The table below lists the volume per atom and Debye temperature of 14 crystals that contain tin, calculated with MACE-MPA-0 in MACE 0.3.16.

```json
[
  {"crystal": "MgSnAs2 (I-42d)", "volume per atom (Å³)": 28.4, "elastic Debye temperature (K)": 213.85},
  {"crystal": "KZrTiSnO6 (Cm)", "volume per atom (Å³)": 21.0, "elastic Debye temperature (K)": 289.22},
  {"crystal": "Ti4Pt4Sn3Pb (P-43m)", "volume per atom (Å³)": 20.4, "elastic Debye temperature (K)": 253.77},
  {"crystal": "LiPdSn2 (Heusler)", "volume per atom (Å³)": 19.8, "elastic Debye temperature (K)": 164.79},
  {"crystal": "SnO2 (P4_2/mnm)", "volume per atom (Å³)": 12.5, "elastic Debye temperature (K)": 509.63},
  {"crystal": "Fe3Ni3Sn2 (P-6m2)", "volume per atom (Å³)": 13.6, "elastic Debye temperature (K)": 337.92},
  {"crystal": "NiSn2 (P-3m1)", "volume per atom (Å³)": 21.1, "elastic Debye temperature (K)": 130.48},
  {"crystal": "HfSiSn2O8 (P-1)", "volume per atom (Å³)": 10.4, "elastic Debye temperature (K)": 579.38},
  {"crystal": "InNi2Sn (Heusler)", "volume per atom (Å³)": 15.8, "elastic Debye temperature (K)": 175.42},
  {"crystal": "Si3GeSnC3 (Pmm2)", "volume per atom (Å³)": 14.2, "elastic Debye temperature (K)": 502.81},
  {"crystal": "AuSnAs (C2)", "volume per atom (Å³)": 26.4, "elastic Debye temperature (K)": 142.60},
  {"crystal": "CaMoSnO6 (P312)", "volume per atom (Å³)": 13.9, "elastic Debye temperature (K)": 420.43},
  {"crystal": "CoAgAu2Sn4 (P2/m)", "volume per atom (Å³)": 21.9, "elastic Debye temperature (K)": 185.82},
  {"crystal": "KScSn2O6 (Amm2)", "volume per atom (Å³)": 13.9, "elastic Debye temperature (K)": 480.20}
]
```

Of all crystals in the table, MgSnAs2 has the largest volume per atom (28.4 Å³), and HfSiSn2O8 has the smallest volume per atom (10.4 Å³). On the whole, the Debye temperature falls as the volume per atom rises: where the volume per atom is larger, the Debye temperature is mostly lower. Not every pair fits. Take MgSnAs2 (volume per atom 28.4 Å³, Debye temperature 213.85 K) and LiPdSn2 (volume per atom 19.8 Å³, Debye temperature 164.79 K): MgSnAs2 has the larger volume per atom, yet its Debye temperature is higher. The 5 crystals that contain oxygen have a mean volume per atom of 14.3 Å³, the others one of 20.2 Å³.